For 11 crystals of two elements, transverse speed of sound, shear modulus, volume per atom and formation energy were calculated with PET-OMAD-S in UPET 0.3.1, and the table gives the results.

```
crystal   structure  transverse speed of sound (km/s)  shear modulus (GPa)  volume per atom (Å³)  formation energy (eV/atom)
NbC       rock salt                               4.1                133.9                11.030                      -0.626
TaW3           P2/m                               2.3                 98.4                16.110                      -0.052
TiGa         P4/mmm                               3.1                 61.3                15.108                      -0.528
Ge11C            Cm                               2.8                 42.4                20.711                       0.194
LiAl3    Cu3Au type                               4.3                 41.9                15.992                      -0.084
Ge9Sn           R3m                               2.5                 33.8                23.951                       0.025
Ge7Sn         P-43m                               2.5                 33.7                24.218                       0.028
CaAs3          C2/m                               2.3                 27.2                22.244                      -0.582
Ge2Pb         P-3m1                               1.7                 20.2                28.571                       0.204
SrIn2        P6/mmm                               1.6                 16.1                28.916                      -0.445
In4Cu          Ccce                               0.9                  6.5                22.531                       0.017
```

A larger volume per atom tends to go with a lower shear modulus, with some exceptions. An exception is Ge9Sn. Its volume per atom, 23.951 Å³, is larger than that of CaAs3, 22.244 Å³, but its shear modulus, 33.8 GPa, is higher than the 27.2 GPa of CaAs3. The tendency likewise fails for Ge7Sn against In4Cu: a larger volume per atom (24.218 Å³ against 22.531 Å³) goes with a higher shear modulus (33.7 GPa against 6.5 GPa). TaW3 and LiAl3 have nearly the same volume per atom, 16.110 Å³ and 15.992 Å³, but clearly different shear moduli, 98.4 GPa and 41.9 GPa.